For 9 crystals of space group Pmmn that contain aluminium, the lattice parameter a and density were calculated in UPET at the PET-OMAD-S level and are listed in the table. The column for mean atomic mass is taken from the formula of each crystal rather than calculated.

| crystal | a (Å) | mean atomic mass (u) | density (g/cm³) |
|---|---|---|---|
| Al2RuN3 | 2.85 | 32.8 | 6.3 |
| Sc4AlInN6 | 4.49 | 33.8 | 5.1 |
| TiAl2 | 3.04 | 33.9 | 3.5 |
| GaAlP2 | 3.58 | 39.7 | 4.1 |
| AlNi | 2.87 | 42.8 | 6.0 |
| AlCu | 2.83 | 45.3 | 5.7 |
| AlCu3 | 4.17 | 54.4 | 7.6 |
| Al4CuIr | 4.08 | 60.6 | 6.2 |
| AlAg | 3.02 | 67.4 | 7.0 |

The mean atomic mass varies without a clear pattern when the crystals are ordered by lattice parameter a. Close in lattice parameter a (3.04 Å against 3.02 Å), TiAl2 and AlAg still differ clearly in mean atomic mass (33.9 u against 67.4 u).